The table lists the maximum shift of a host atom, outward shift of the neighbours and gap between filled and empty levels of 14 point defects in crystals that contain selenium, calculated with PBE in Quantum ESPRESSO 7.5.

| crystal | crystal structure | defect | max. shift of a host atom (Å) | mean outward shift of neighbours (Å) | gap between filled and empty levels (eV) |
|---|---|---|---|---|---|
| NaCrSe2 | R-3m | Cr vacancy, cell of 27 atoms | 0.18 | 0.173 | 0.00 |
| MoSe2 | – | Mo-on-Se antisite, sheet, cell of 36 atoms | 0.16 | 0.004 | 0.24 |
| Na3CaYSe4 | P-43m | Y vacancy, cell of 35 atoms | 0.69 | 0.692 | 0.00 |
| CdHgTeSe | R3m | Te-on-Se antisite, cell of 28 atoms | 0.17 | 0.127 | 0.00 |
| Mg2BeSeS2 | P3m1 | Mg-on-Be antisite, cell of 24 atoms | 0.25 | 0.213 | 2.59 |
| Y2SeO2 | P-3m1 | Y vacancy, cell of 29 atoms | 0.31 | 0.279 | 0.00 |
| Cd3Hg3Te4Se2 | P3m1 | Hg vacancy (site 3 of 3), cell of 35 atoms | 0.31 | −0.292 | 0.00 |
| La3CuGeSe7 | P6_3 | Ge-on-Se antisite (site 1 of 3), cell of 24 atoms | 0.12 | −0.022 | 0.28 |
| MoSeS | – | Se-on-S antisite, sheet, cell of 36 atoms | 0.05 | 0.008 | 1.58 |
| Zn2TeSe | P3m1 | Zn vacancy (next to 1 Se and 3 Te), cell of 35 atoms | 0.24 | −0.208 | 0.00 |
| Zn2SeS | P-4m2 | Se-on-S antisite, +3% biaxial strain in the (001) plane, cell of 32 atoms | 0.09 | 0.090 | 1.27 |
| ZnHgSeS | P3m1 | S vacancy (site 2 of 4), cell of 47 atoms | 1.71 | −0.139 | 0.18 |
| Pb2SeS | R-3m | Se-on-S antisite, cell of 28 atoms | 0.06 | 0.057 | 0.43 |
| La2Se2S | P-6m2 | S-on-Se antisite, cell of 35 atoms | 0.38 | −0.066 | 1.31 |

- Across the table, the outward shift of the neighbours spans from −0.292 Å for the Hg vacancy in Cd3Hg3Te4Se2 up to 0.692 Å for the Y vacancy in Na3CaYSe4.
- The outward shift of the neighbours does not follow the gap between filled and empty levels in any clear way here.
- The 3 crystals that contain tellurium have a mean outward shift of the neighbours of −0.124 Å, compared with 0.117 Å for the others.